For 18 crystals that contain copper, the Young's modulus and Debye temperature were calculated with the unnamed plane-wave code at the PBEsol level. The results are given in the table.

```json
[
  {"crystal": "Cd8Cu3Pt", "structure": "Pm-3m", "Young's modulus (GPa)": 27, "elastic Debye temperature (K)": 127.48},
  {"crystal": "CuAgHgSiTe4", "structure": "I-4", "Young's modulus (GPa)": 49, "elastic Debye temperature (K)": 182.15},
  {"crystal": "InCuSe2", "structure": "Ima2", "Young's modulus (GPa)": 57, "elastic Debye temperature (K)": 222.33},
  {"crystal": "Cu2HgGeTeSeS2", "structure": "Cm", "Young's modulus (GPa)": 64, "elastic Debye temperature (K)": 232.27},
  {"crystal": "CuAg3Ge4P4S4", "structure": "R3m", "Young's modulus (GPa)": 70, "elastic Debye temperature (K)": 287.13},
  {"crystal": "CdCu2SiSeO3", "structure": "Cm", "Young's modulus (GPa)": 79, "elastic Debye temperature (K)": 306.63},
  {"crystal": "La2YCu3O6", "structure": "C2/m", "Young's modulus (GPa)": 81, "elastic Debye temperature (K)": 305.65},
  {"crystal": "Y3CuN", "structure": "Pm-3m", "Young's modulus (GPa)": 107, "elastic Debye temperature (K)": 330.41},
  {"crystal": "VCu2", "structure": "Immm", "Young's modulus (GPa)": 138, "elastic Debye temperature (K)": 360.84},
  {"crystal": "NbCu2Ir", "structure": "P4/mmm", "Young's modulus (GPa)": 146, "elastic Debye temperature (K)": 288.54},
  {"crystal": "Hf2AlCu", "structure": "P4/mmm", "Young's modulus (GPa)": 147, "elastic Debye temperature (K)": 294.13},
  {"crystal": "Nb3Co2Cu", "structure": "P4/mmm", "Young's modulus (GPa)": 151, "elastic Debye temperature (K)": 341.61},
  {"crystal": "Al5FeCu4", "structure": "P4/mmm", "Young's modulus (GPa)": 156, "elastic Debye temperature (K)": 453.91},
  {"crystal": "AlCuPt", "structure": "P3m1", "Young's modulus (GPa)": 160, "elastic Debye temperature (K)": 318.32},
  {"crystal": "Cu2B2SeS3", "structure": "C2", "Young's modulus (GPa)": 162, "elastic Debye temperature (K)": 501.68},
  {"crystal": "Cu2AgRh", "structure": "P3m1", "Young's modulus (GPa)": 164, "elastic Debye temperature (K)": 339.37},
  {"crystal": "Al3CuRu2", "structure": "Cmmm", "Young's modulus (GPa)": 263, "elastic Debye temperature (K)": 527.99},
  {"crystal": "Al5CuWMo", "structure": "P4/mmm", "Young's modulus (GPa)": 267, "elastic Debye temperature (K)": 539.37}
]
```

Where the Debye temperature is higher, the Young's modulus is mostly higher too. A departure from this tendency is seen for VCu2 and AlCuPt. Although the Debye temperature of VCu2 (360.84 K) is higher than that of AlCuPt (318.32 K), its Young's modulus is lower, at 138 GPa against 160 GPa. For CdCu2SiSeO3 relative to NbCu2Ir, too, the tendency is not observed. With 306.63 K against 288.54 K, the Debye temperature of CdCu2SiSeO3 is higher, whereas its Young's modulus of 79 GPa is lower than the value of 146 GPa found for NbCu2Ir. Averaged over the 5 crystals that contain aluminium, the Young's modulus is 199 GPa. For the remaining crystals, the average is 100 GPa. The Young's modulus ranges from 27 GPa for Cd8Cu3Pt to 267 GPa for Al5CuWMo.